Calculations with RPBE in VASP give the densities of states near the Fermi level listed below for 7 crystals of space group I4/mmm. The geometries used here come from a relaxation carried out beforehand with PBEsol. Unlike the other columns, the mean atomic mass is not calculated but taken from the formula.

```
crystal    DOS within 0.2 eV of the Fermi level (states/eV per atom)  mean atomic mass (u)
CoCu2                                                          0.780                    62
V2S5                                                           0.645                    37
Sr2IrS2O2                                                      0.544                    66
YNi2B2C                                                        0.475                    40
BaSn2P2                                                        0.429                    87
Hf4NbN5                                                        0.331                    88
V2O5                                                           0.291                    26
```

Knowing the density of states near the Fermi level of a crystal in this table gives no clear indication of its mean atomic mass. The highest density of states near the Fermi level in the table belongs to CoCu2, at 0.780 states/eV per atom, and the lowest to V2O5, at 0.291 states/eV per atom.